# Band gaps computed for crystals of space group Cmmm that contain oxygen

Listed below are the band gaps of 7 crystals of space group Cmmm that contain oxygen, as calculated using PBE+U and the GPAW 26.7.0 code. The crystal structures had previously been relaxed with PBE. Only the mean atomic mass is taken directly from the formula rather than from the calculations.

| crystal | band gap (eV) | mean atomic mass (u) |
|---|---|---|
| ScTaO4 | 2.6 | 48.3 |
| HfVO4 | 1.6 | 48.9 |
| VInO4 | 0.9 | 38.3 |
| BiVO4 | 0.3 | 54.0 |
| MnPbO4 | 0.0 | 54.4 |
| TaRuO4 | 0.0 | 57.7 |
| VWO4 | 0.0 | 49.8 |

For most of the crystals, a larger band gap goes together with a lower mean atomic mass. One departure from the trend involves ScTaO4 and VInO4: ScTaO4 has the larger band gap of the two (2.6 eV versus 0.9 eV) but the higher mean atomic mass (48.3 u versus 38.3 u).